### Computed formation energy and density of crystals of space group Imm2 that contain antimony

The table lists 9 crystals of space group Imm2 that contain antimony together with their formation energy and density, calculated with MACE-MPA-0 in MACE.

```
crystal     formation energy (eV/atom)  density (g/cm³)
Al4GaSb5                         -0.17             4.37
Cs2La2Sb2O                       -1.11             5.52
GaIn2Sb3                         -0.13             5.43
In7Sb4P3                         -0.14             5.17
AlGa2Sb3                         -0.17             4.94
B3SbP2                           -0.03             4.34
AlGaSbP3                         -0.20             3.70
In3SbAsP                         -0.18             5.17
Al2InSbN2                        -0.58             5.07
```

No systematic dependence of the formation energy on the density can be discerned among the crystals listed. Of the crystals listed, 4 contain indium. Their mean density is 5.21 g/cm³, while that of the others is 4.57 g/cm³. With respect to the density, the extremes are Cs2La2Sb2O at 5.52 g/cm³ and AlGaSbP3 at 3.70 g/cm³.